Memo on longitudinal speed of sound and density of crystals that contain nitrogen

I ran PET-OMAD-S calculations in UPET for 13 crystals that contain nitrogen and collected their longitudinal speed of sound and density in the table below. Whether all of these crystals can actually be made is not something these calculations show. Some of them exist only on paper.

```
crystal     structure  longitudinal speed of sound (km/s)  density (g/cm³)
Al3PN2          I-4m2                                 8.9             2.93
Al3GaB2N6          Cm                                 9.0             3.63
ScBN2          Pna2_1                                 8.7             3.86
Sc7GaN8         P-6m2                                 8.1             4.00
CaZrPN            R3m                                 6.8             4.47
Sc2Al3GaN6        P-1                                 9.6             4.70
SrCa2BiN       P4/mmm                                 4.6             5.32
Ti2MoN3         P-3m1                                 8.1             6.84
Zr2NbCN2         P3m1                                 7.7             7.53
TaNbCN           R-3m                                 6.6            11.53
TaNbN2           Imm2                                 6.9            11.76
HfTaN2          P-3m1                                 5.8            14.41
Ta5NbN3            Cm                                 5.4            14.63
```

Longitudinal speed of sound and density broadly move in opposite directions. Most crystals with a higher longitudinal speed of sound have a lower density. I find that TaNbN2 and SrCa2BiN break the tendency. TaNbN2 has the higher longitudinal speed of sound (6.9 km/s to 4.6 km/s), while its density, 11.76 g/cm³, is higher than that of SrCa2BiN, 5.32 g/cm³.